## A table of mean nearest-neighbour distance, elastic constant C11, bulk modulus and density for crystals that contain sodium

The table lists the calculated mean nearest-neighbour distance, elastic constant C11, bulk modulus and density of 13 crystals that contain sodium, obtained at the MACE-MPA-0 level with MACE 0.3.16.

| crystal | mean nearest-neighbour distance (Å) | C11 (GPa) | bulk modulus (GPa) | density (g/cm³) |
|---|---|---|---|---|
| NaNdTa2O6 (Fm-3m) | 2.1738 | 400.8 | 204.1 | 8.0 |
| NaZr2BiO6 (Fm-3m) | 2.2530 | 307.3 | 162.1 | 5.9 |
| CsNaNb2O6 (P4/mmm) | 2.2111 | 290.3 | 161.0 | 5.3 |
| NaLiZrMoO6 (R3) | 2.0072 | 165.7 | 94.6 | 4.3 |
| Na3SbO4 (P-43n) | 2.0851 | 97.3 | 45.8 | 3.4 |
| Na6SbAsO8 (P23) | 2.0225 | 92.0 | 45.5 | 3.2 |
| NaZnP (P4/nmm) | 2.6685 | 90.1 | 45.9 | 3.4 |
| NaF (rock salt) | 2.3705 | 76.1 | 38.5 | 2.6 |
| Na4RhO4 (I4/m) | 2.0965 | 63.6 | 40.9 | 3.5 |
| NaMg14Ta (P-6m2) | 3.0895 | 62.1 | 38.6 | 2.5 |
| NaSrGa6 (P4/mmm) | 3.0246 | 53.3 | 34.7 | 5.1 |
| NaLi2Pb (Heusler) | 3.0615 | 47.0 | 28.7 | 4.6 |
| NaLaBi (I4/mmm) | 3.3320 | 42.5 | 24.0 | 5.7 |

Broadly, the crystals with the higher elastic constants C11 were also those with the higher bulk moduli. One exception was Na3SbO4 compared with NaZnP. Its elastic constant C11 was higher, at 97.3 GPa versus 90.1 GPa, but its bulk modulus, at 45.8 GPa, was lower than the 45.9 GPa of NaZnP. The elastic constant C11 ranged from 42.5 GPa for NaLaBi to 400.8 GPa for NaNdTa2O6. Whether every one of these crystals could be made was not something the calculations could answer. Some were known only on paper.